### A table of outward shift of the neighbours, defect formation energy and maximum shift of a host atom for point defects in crystals that contain aluminium

We start with a table of 8 point defects in crystals that contain aluminium. Its columns show the outward shift of the neighbours, defect formation energy and maximum shift of a host atom, each calculated with UPET 0.3.1 at the PET-OMat-S level.

```
crystal	crystal structure	defect	mean outward shift of neighbours (Å)	defect formation energy (eV)	max. shift of a host atom (Å)
AlSb	zinc blende	Sb-on-Al antisite, cell of 54 atoms	0.239	1.172	0.24
GaAlN2	P3m1	Ga vacancy, cell of 35 atoms	0.168	7.291	0.17
MgAl2C2	P-3m1	Mg-on-Al antisite, cell of 30 atoms	0.103	1.770	0.11
AlGa3O6	R3	Ga-on-Al antisite, cell of 40 atoms	0.059	3.033	0.07
Al3GaAs2P2	Pmm2	P-on-Al antisite (site 2 of 3), cell of 32 atoms	0.041	2.702	0.05
Al2Ru	I4/mmm	Al-on-Ru antisite, cell of 27 atoms	0.022	3.909	0.05
AlRu	R-3m	Ru vacancy, −1.5% biaxial strain in the (111) plane, cell of 31 atoms	0.011	1.254	0.06
Ti3Al	P6_3/mmc	Al-on-Ti antisite, cell of 24 atoms	-0.006	-0.673	0.06
```

As a rule, crystals with a larger outward shift of the neighbours also have a larger maximum shift of a host atom, though there are exceptions. Compare the P-on-Al antisite in Al3GaAs2P2 with the Ru vacancy in AlRu. Although the P-on-Al antisite in Al3GaAs2P2 has the larger outward shift of the neighbours of the two (0.041 Å and 0.011 Å), its maximum shift of a host atom of 0.05 Å is smaller than the 0.06 Å of the Ru vacancy in AlRu. Comparing the Al-on-Ru antisite in Al2Ru with the Al-on-Ti antisite in Ti3Al gives another counter-example. Of the two, the Al-on-Ru antisite in Al2Ru has the larger outward shift of the neighbours, 0.022 Å rather than -0.006 Å, and yet the maximum shift of a host atom of the Al-on-Ru antisite in Al2Ru, 0.05 Å, is smaller than the 0.06 Å found for the Al-on-Ti antisite in Ti3Al.

Here the defects carry no charge, and atoms are taken from or given to the pure elements.